Calculated values (LDA, GPAW) of the elastic constant C12, Fermi velocity and density of states near the Fermi level for 9 crystals with the Heusler structure follow.

| crystal | C12 (GPa) | mean Fermi velocity (×10⁵ m/s) | DOS within 0.2 eV of the Fermi level (states/eV per atom) |
|---|---|---|---|
| HfZnCu2 | 145 | 6.217 | 0.309 |
| YAg2Sn | 93 | 8.382 | 0.322 |
| ScAlCu2 | 105 | 5.675 | 0.380 |
| ScPd2Sn | 146 | 4.882 | 0.479 |
| ScPt2Sn | 177 | 6.348 | 0.510 |
| ScNi2Sn | 133 | 3.802 | 0.618 |
| NbAlCu2 | 166 | 3.038 | 0.710 |
| TiTaCu2 | 183 | 2.151 | 1.138 |
| TiTaNb2 | 150 | 4.286 | 1.748 |

Of all entries, TiTaCu2 has the highest elastic constant C12, at 183 GPa, and YAg2Sn the lowest, at 93 GPa. Where the elastic constant C12 is higher, the density of states near the Fermi level is mostly higher too.

An exception: HfZnCu2, with elastic constant C12 145 GPa, has a density of states near the Fermi level of 0.309 states/eV per atom, while ScAlCu2, with elastic constant C12 105 GPa, has 0.380 states/eV per atom. So HfZnCu2 has the higher elastic constant C12, but its density of states near the Fermi level is lower. Replacing one element by the next one down its group raises the elastic constant C12 each time: ScNi2Sn 133 GPa, ScPd2Sn 146 GPa, ScPt2Sn 177 GPa.